### Calculated minimum direct gaps of crystals of four elements

Calculations with PBE in ABINIT provided the minimum direct gaps of 7 crystals of four elements, which are summarized in the table below. The geometries were taken from an earlier relaxation with PBEsol. Only the mean atomic mass is not a calculated quantity here. It is fixed by the formula.

```
crystal             minimum direct gap (eV)  mean atomic mass (u)
Na2Ag2TeSe (P4mm)                     0.173                    78
Zn2Cd2TeSe3 (P3m1)                    0.557                    90
YSc2InN4 (I-4m2)                      0.757                    44
AlInB2N4 (R3m)                        0.922                    27
AlGa2InO6 (P-3m1)                     2.322                    38
La2ScAlO6 (Pm)                        3.961                    45
Ba2IClF2 (P4mm)                       4.480                    79
```

In this table, the minimum direct gap and the mean atomic mass show no clear relation to each other. Of all entries, Na2Ag2TeSe shows the smallest minimum direct gap, 0.173 eV, and Ba2IClF2 the largest, 4.480 eV.